Below are 8 sheets that contain selenium. Their interlayer binding energy, mean nearest-neighbour distance, layer spacing and band gap come from r2SCAN+rVV10 calculations carried out in VASP.

| crystal | form | binding energy of the two layers (J/m²) | mean nearest-neighbour distance (Å) | layer spacing (Å) | band gap (eV) |
|---|---|---|---|---|---|
| InSe | turned 180°, Se over Se | 0.133 | 2.64 | 9.238 | 1.67 |
| ZrSeS | turned 180°, S over Se | 0.169 | 2.61 | 6.651 | 0.91 |
| BiSbTe2Se | turned 180°, Te over Te | 0.170 | 3.01 | 11.187 | 0.78 |
| PtSeS | parallel, Se over S | 0.176 | 2.44 | 6.326 | 1.10 |
| Ge2BiSbSe5 | turned 180°, Se over a deeper Se | 0.297 | 2.80 | 16.345 | 0.57 |
| GeSb2Se4 | turned 180°, Se over Ge | 0.306 | 2.76 | 13.376 | 0.00 |
| PtSe2 | turned 180°, Se over a deeper Se | 0.320 | 2.51 | 5.601 | 0.82 |
| TaSe2 | turned 180°, Se over a hollow | 0.343 | 2.60 | 6.429 | 0.00 |

A larger mean nearest-neighbour distance tends to go with a larger layer spacing in this table. For BiSbTe2Se and Ge2BiSbSe5, the mean nearest-neighbour distance is 3.01 Å and 2.80 Å, and the layer spacing is 11.187 Å and 16.345 Å. Here the crystal with the larger mean nearest-neighbour distance has the smaller layer spacing, against the tendency. Averaged over the 3 crystals that contain antimony, the layer spacing is 13.636 Å. For the remaining crystals the mean is 6.849 Å.